Computed lattice parameter a and density of states near the Fermi level across crystals of space group I4/m that contain tungsten

Below are the calculated lattice parameter a and density of states near the Fermi level of 8 crystals of space group I4/m that contain tungsten. All values were obtained with PBEsol in the unnamed plane-wave code.

| crystal | a (Å) | DOS within 0.2 eV of the Fermi level (states/eV per atom) |
|---|---|---|
| Ta4W | 7.30 | 1.1 |
| Mg2CdWTe6 | 7.21 | 0.7 |
| Ir4W | 6.09 | 0.8 |
| Cu4W | 5.64 | 0.7 |
| Ru4W | 6.04 | 1.0 |
| Au4W | 6.35 | 0.9 |
| Ni4W | 5.67 | 0.9 |
| Co4W | 5.63 | 1.3 |

Within this set, the density of states near the Fermi level does not follow the lattice parameter a in any clear way.